I ran PET-OMAD-S calculations in UPET 0.3.1 for 7 crystals of three elements. The table gives their formation energy, mean nearest-neighbour distance and density.

```
crystal,formation energy (eV/atom),mean nearest-neighbour distance (Å),density (g/cm³)
LuAgSn (P-62m),-0.538,2.8743,10.129
Ta2NbIr (Heusler),-0.365,2.7752,16.325
ZnSiAs2 (P3m1),-0.070,2.3651,4.659
NbSbTe4 (Cmmm),0.045,2.7965,6.155
SiGeSn (Cm),0.072,2.4674,4.810
In3Cu3Sn2 (P4mm),0.110,2.8560,8.223
Si2SnPb (P3m1),0.304,2.6199,5.635
```

Crystals with a larger mean nearest-neighbour distance mostly have a higher density as well. It is a tendency, not a strict rule. In3Cu3Sn2 is one case that doesn't fit. Its mean nearest-neighbour distance of 2.8560 Å is larger than the 2.7752 Å of Ta2NbIr. Its density of 8.223 g/cm³ is lower than the 16.325 g/cm³ of Ta2NbIr. The mean nearest-neighbour distance ranges from 2.3651 Å for ZnSiAs2 to 2.8743 Å for LuAgSn.